### Computed effective electron mass and effective hole mass for crystals that contain hydrogen

For 16 crystals that contain hydrogen, the effective electron mass and effective hole mass were calculated with PBE in VASP and are given in the table. The mean atomic mass is fixed by the formula of each crystal.

| crystal | structure | electron mass (mₑ) | hole mass (mₑ) | mean atomic mass (u) |
|---|---|---|---|---|
| NaH6SeO6F | R3 | 0.9 | 5.7 | 14.9 |
| CsAgH4SO5 | Cm | 1.1 | 4.9 | 29.7 |
| NaH6SO6F | R3 | 0.7 | 4.8 | 11.7 |
| KBe2BH2O3 | R32 | 0.8 | 2.2 | 13.1 |
| NaZr2HO5 | Cm | 1.4 | 1.7 | 31.8 |
| NaH | rock salt | 0.5 | 1.5 | 12.0 |
| K3NaH4 | Pmmm | 0.5 | 1.3 | 18.0 |
| NaLiH2S2 | Pccm | 0.4 | 1.3 | 16.0 |
| MgH2 | Pbcn | 0.5 | 1.2 | 8.8 |
| Sr2H2BrCl | P4mm | 0.6 | 0.9 | 48.8 |
| KLiTe2H2 | Pm | 0.5 | 0.8 | 50.5 |
| Mg2Zn2H5F3 | Cm | 0.5 | 0.8 | 20.1 |
| Ba2Hf2H3N3 | P-4m2 | 0.4 | 0.7 | 67.7 |
| NaLi3H4 | Pmmm | 0.4 | 0.7 | 6.0 |
| LiH | rock salt | 0.3 | 0.4 | 4.0 |
| CaGaGeH | P3m1 | 0.2 | 0.1 | 45.9 |

The effective hole mass ranges from 0.1 mₑ for CaGaGeH to 5.7 mₑ for NaH6SeO6F. Crystals with a larger effective hole mass tend to have a larger effective electron mass. An exception appears when NaLiH2S2 is compared with KLiTe2H2. With an effective hole mass of 1.3 mₑ against 0.8 mₑ, NaLiH2S2 has the larger effective hole mass, while its effective electron mass (0.4 mₑ) is smaller than that of KLiTe2H2 (0.5 mₑ). Averaged over the 5 crystals that contain oxygen, the effective hole mass is 3.9 mₑ. The remaining crystals average 0.9 mₑ.